# Band gaps of crystals with the wurtzite structure

The rows hold 8 crystals with the wurtzite structure. Their band gaps are calculated values, obtained with LDA (VWN) in FLEUR MaX-R8.1. The structures were relaxed beforehand with r2SCAN. The mean atomic mass is not a calculated result. It follows from the formula.

| crystal | mean atomic mass (u) | band gap (eV) |
|---|---|---|
| AlP | 29.0 | 1.81 |
| GaN | 41.9 | 1.91 |
| NbN | 53.5 | 0.00 |
| ZnSe | 72.2 | 1.07 |
| CdS | 72.2 | 0.88 |
| CdSe | 95.7 | 0.32 |
| WN | 98.9 | 0.00 |
| GePb | 139.9 | 0.00 |

Where the mean atomic mass is higher, the band gap is mostly smaller. CdSe and NbN go against this. CdSe has the higher mean atomic mass (95.7 u against 53.5 u) but the larger band gap (0.32 eV against 0.00 eV). With LDA (VWN), expect band gaps that are usually too small compared with measurement.